**The lattice parameter a, band gap and effective electron mass of crystals of space group Fm-3m that contain oxygen**

This table covers 9 crystals of space group Fm-3m that contain oxygen. Their lattice parameter a, band gap and effective electron mass were obtained from calculations with PBEsol in VASP.

```
crystal    a (Å)  band gap (eV)  electron mass (mₑ)
Sr2ZnWO6    7.94           2.81               1.603
NaSr2IO6    8.10           2.61               0.473
La2ScInO6   8.15           2.47               0.697
LuNbPb2O6   8.23           2.37               0.268
Ca2TiPbO6   8.03           2.19               0.384
RbPb2IO6    8.63           1.99               0.375
CaMoPb2O6   8.25           1.73               0.680
Sr6GeO8     9.99           1.68               0.374
K2NbBiO6    8.15           0.46               0.251
```

A larger effective electron mass tends to go with a larger band gap, although not in every case. Take CaMoPb2O6 and LuNbPb2O6. The effective electron mass of CaMoPb2O6 is larger, 0.680 mₑ against 0.268 mₑ, but its band gap, 1.73 eV, is smaller than that of LuNbPb2O6, 2.37 eV. Among the crystals listed, Sr2ZnWO6 has the largest band gap, at 2.81 eV, and K2NbBiO6 the smallest band gap, at 0.46 eV.